## Crystals of two elements, mean nearest-neighbour distance and minimum direct gap

I ran LAK calculations in VASP 6.6.1 for 14 crystals of two elements, and the table collects their mean nearest-neighbour distance and minimum direct gap.

| crystal | structure | mean nearest-neighbour distance (Å) | minimum direct gap (eV) |
|---|---|---|---|
| Si3Sn | Fmm2 | 2.431 | 0.76 |
| ScN | P6_3/mmc | 2.167 | 1.81 |
| SnO2 | Pa-3 | 2.100 | 1.82 |
| YSb | zinc blende | 3.052 | 1.86 |
| Sn2O3 | P2_1/c | 2.088 | 1.92 |
| B6O | R-3m | 1.584 | 2.28 |
| Y2O3 | P6/mmm | 2.309 | 2.51 |
| ZnS | rock salt | 2.561 | 2.95 |
| MgH2 | Imma | 1.841 | 3.16 |
| SrO | rock salt | 2.603 | 3.94 |
| ThO2 | fluorite | 2.448 | 5.03 |
| MgS | rock salt | 2.603 | 5.21 |
| CsF | rock salt | 3.004 | 6.05 |
| BN | zinc blende | 1.571 | 9.71 |

Minimum direct gap ranges from 0.76 eV for Si3Sn up to 9.71 eV for BN. I see no clear relation between mean nearest-neighbour distance and minimum direct gap in this table.